Calculated transverse speed of sound and longitudinal speed of sound for crystals that contain sulfur

This entry lists 18 crystals that contain sulfur together with their transverse speed of sound and longitudinal speed of sound, which I obtained from SevenNet-l3i5 calculations in SevenNet.

| crystal | structure | transverse speed of sound (km/s) | longitudinal speed of sound (km/s) |
|---|---|---|---|
| Al2GaInS6 | R3 | 2.8 | 5.84 |
| RbLaZr2S6 | P4/mmm | 2.8 | 5.42 |
| Mg6TeS5 | P3m1 | 2.7 | 5.56 |
| ZrMoS8 | P422 | 2.6 | 4.79 |
| Ge2SnS3 | P-3m1 | 2.5 | 4.62 |
| Sc2GaInS6 | Cm | 2.4 | 4.35 |
| Mg2Cd2TeS3 | Pmmm | 2.4 | 4.58 |
| Ta2Nb4S15 | Cm | 2.1 | 3.87 |
| MgCd2S3 | P3m1 | 2.0 | 4.39 |
| Sn3PbSeS3 | Imma | 2.0 | 3.76 |
| K3S2O | P3 | 1.9 | 4.20 |
| ZnCd2Se2S | I-4m2 | 1.8 | 3.81 |
| LaLuSO2 | P3m1 | 1.8 | 3.46 |
| Ta9FeCoS6 | P-6 | 1.6 | 3.61 |
| ZnHgSeS | R3m | 1.6 | 3.36 |
| Ba2Fe4Se3S3 | Amm2 | 1.6 | 3.42 |
| Pt4SeS3 | Pm-3m | 1.4 | 3.81 |
| TaPb2BiS6 | C2/m | 1.4 | 3.29 |

Crystals with a higher transverse speed of sound mostly have a higher longitudinal speed of sound as well, though not without exceptions. LaLuSO2 does not fit this: its transverse speed of sound is higher than that of Pt4SeS3 (1.8 km/s against 1.4 km/s), yet its longitudinal speed of sound is lower (3.46 km/s against 3.81 km/s). Averaged over the 5 crystals that contain selenium, the transverse speed of sound is 1.7 km/s. For the rest it is 2.2 km/s.